This entry records distance to the site's neighbours and change in volume per atom of 7 point defects in crystals that contain sulfur. The values were calculated with rVV10, using the unnamed code.

```
crystal  crystal structure                      defect  mean distance to neighbours (Å)  change in volume (%)
NbS2              P6_3/mmc                     6.25% P                           2.4596                   1.2
WMoS4                   Cm  As-doped, cell of 36 atoms                           2.5802                   0.0
Bi2S2O              P4/nmm                      25% Te                           3.1143                   9.4
AsS2                  P2_1                    6.25% Te                           2.6776                   3.5
PtS2             CdI2 type  Si-doped, cell of 27 atoms                           2.3985                  −3.6
SiS2                P2_1/c  Ge-doped, cell of 36 atoms                           2.2624                   0.5
GaTlSeS              P-6m2                      25% Pb                           2.8122                   5.5
```

The change in volume per atom ranged from −3.6 % for Si-doped PtS2 to 9.4 % for Bi2S2O with 25% Te. Where the change in volume per atom was larger, the distance to the site's neighbours was mostly larger too. Against this tendency, NbS2 with 6.25% P had a larger change in volume per atom than As-doped WMoS4 (1.2 % and 0.0 %) but a smaller distance to the site's neighbours (2.4596 Å and 2.5802 Å).